For 6 films with (0001) faces, the surface energy and mean nearest-neighbour distance were calculated with SevenNet-l3i5 in SevenNet, and the results are collected below.

| crystal | crystal structure | film | surface energy (J/m²) | mean nearest-neighbour distance (Å) |
|---|---|---|---|---|
| InCu3O2(0001) | R-3m | 9.7 Å | 0.185 | 1.9268 |
| Ce2O3(0001) | P-3m1 | 17.8 Å | 0.656 | 2.3745 |
| Al3Cu2(0001) | P-3m1 | 15.0 Å | 1.236 | 2.4778 |
| TiNi3(0001) | P6_3/mmc | 18.5 Å | 1.746 | 2.4866 |
| Mn3Ge(0001) | P6_3/mmc | 4.1 Å | 1.692 | 2.5285 |
| TaSi2(0001) | P6_222 | 11.0 Å | 1.720 | 2.5968 |

- The mean nearest-neighbour distance ranges from 1.9268 Å for InCu3O2(0001) up to 2.5968 Å for TaSi2(0001).
- The surface energy and the mean nearest-neighbour distance largely go together: a higher surface energy usually comes with a larger mean nearest-neighbour distance.
- One exception is TiNi3(0001), which has a higher surface energy than Mn3Ge(0001) (1.746 J/m² against 1.692 J/m²) but a smaller mean nearest-neighbour distance (2.4866 Å against 2.5285 Å).